The maximum lasting d-shell moments shown here for 16 crystals that contain sulfur come from PBEsol+DMFT calculations run in w2dynamics. Structures used here come from an earlier relaxation with r2SCAN. DMFT describes the paramagnet at 600 K. Unlike the other columns, the mean atomic mass comes directly from the formula.

| crystal | structure | max. lasting moment of a d shell (μB) | mean atomic mass (u) |
|---|---|---|---|
| VGaS2 | R-3m | 0.39 | 46 |
| Sr2FeCuSO3 | P4/nmm | 4.65 | 47 |
| TiV3S8 | Immm | 0.54 | 38 |
| Nb2SeS | Pmm2 | 0.12 | 74 |
| CuS | P6_3mc | 0.03 | 48 |
| CoS | NiAs type | 0.28 | 45 |
| ScMn3S4 | Pm-3m | 4.33 | 42 |
| BeCu3S4 | P-43m | 0.03 | 41 |
| VS | NiAs type | 0.48 | 42 |
| Ti3VS8 | Immm | 0.83 | 38 |
| LaNbS4 | I4_1/a | 0.00 | 60 |
| MnCu3Se2S2 | Cmm2 | 2.25 | 58 |
| TiS2 | P4_2/mnm | 0.04 | 37 |
| Cu3SbS4 | Pmm2 | 0.01 | 55 |
| TiS | I4_1md | 0.00 | 40 |
| Ti5SeS3 | Cm | 0.23 | 46 |

Mean atomic mass shows no clear dependence on maximum lasting d-shell moment here.